Values of distance to the site's neighbours and change in volume per atom for point defects in crystals that contain tin

For 16 point defects in crystals that contain tin, the table gives the distance to the site's neighbours and change in volume per atom as calculated with PBE in CP2K.

| crystal | crystal structure | defect | mean distance to neighbours (Å) | change in volume (%) |
|---|---|---|---|---|
| SnSiO4 | Cmmm | F-doped, cell of 24 atoms | 1.7666 | 3.47 |
| ZnCdSnO4 | Pmc2_1 | 12.5% N | 2.1807 | 2.23 |
| SnC | P6_3mc | 6.25% N | 2.2384 | 0.42 |
| Si3Ge4Sn | Pmm2 | 12.5% As | 2.5908 | 0.84 |
| HfSnSe2S2 | C2 | Sb-doped, cell of 30 atoms | 2.5978 | 0.87 |
| Si3Ge3Sn4 | Imm2 | 25% Al | 2.6337 | −4.01 |
| Si2Ge5Sn | P3m1 | Sb-doped, cell of 32 atoms | 2.6531 | 0.43 |
| Ge2SnTe2Se | P3m1 | Sb-doped, cell of 24 atoms | 2.7995 | −1.09 |
| SiGeSn2 | R3m | 25% Sb | 2.8127 | 3.96 |
| SnPbSeS | R3m | 25% N | 2.8343 | −2.72 |
| SnPbTeS | R3m | Ga-doped, cell of 28 atoms | 2.8730 | −3.75 |
| SiSn | R3m | 20% Bi | 2.9289 | 3.30 |
| Sn3Te2Se | P-3m1 | Sb-doped, −0.75% biaxial strain in the (0001) plane, cell of 24 atoms | 3.0770 | 0.90 |
| GeSn3Te4 | Cm | 25% As, +1.2% biaxial strain in the (10-10) plane | 3.1365 | −3.83 |
| SnPb4Se5 | R-3m | 6.67% Bi | 3.1793 | 1.06 |
| RbSn2AsBr2 | P-6m2 | S-doped, cell of 24 atoms | 3.2488 | −1.01 |

No crystal in the table exceeds the distance to the site's neighbours of S-doped RbSn2AsBr2 (3.2488 Å), and none falls below that of F-doped SnSiO4 (1.7666 Å). In this table, the change in volume per atom and the distance to the site's neighbours show no clear connection.